# Calculated band gaps of crystals that contain boron

We calculate the band gaps of 18 crystals that contain boron with HSE06@PBE, using GPAW 26.7.0, and collect the results in the table below. The crystal structures stem from an earlier relaxation with LDA. We take the mean atomic mass directly from the formula, not from the calculations.

```
crystal,structure,band gap (eV),mean atomic mass (u)
B4Sb3P,P-43m,1.33,54.94
KNa2BN2,I4/mmm,3.41,20.65
BSb,zinc blende,1.20,66.28
AlBN2,P3m1,5.26,16.45
TaNbB2O8,I-4m2,5.21,35.29
In2BAsP2,Imm2,0.96,62.89
B3PN2,Imm2,1.44,15.24
B4SbP3,P-43m,1.58,32.24
AlB2N3,P6_3mc,5.15,15.10
InBSbP,P3m1,0.81,69.59
KLi2BN2,I4/mmm,4.83,15.30
B2SbP,P-4m2,1.17,43.59
GaBSbP,P3m1,1.25,58.32
Ga2BP3,Cc,1.76,40.53
BN,zinc blende,5.89,12.41
In5BN6,P31m,1.17,55.75
B6Sb5As,P3m1,1.22,62.38
BAs,zinc blende,1.82,42.87
```

BN gives the largest band gap, 5.89 eV. At the other end, InBSbP gives 0.81 eV. The band gap and the mean atomic mass tend to run in opposite directions: where the band gap is larger, the mean atomic mass is usually lower.

A case that does not fit is the comparison of TaNbB2O8 (band gap 5.21 eV, mean atomic mass 35.29 u) with B3PN2 (band gap 1.44 eV, mean atomic mass 15.24 u), where the larger band gap is accompanied by a higher mean atomic mass. Averaging over the 8 crystals that contain phosphorus, we obtain a band gap of 1.29 eV. The remaining crystals average 3.52 eV.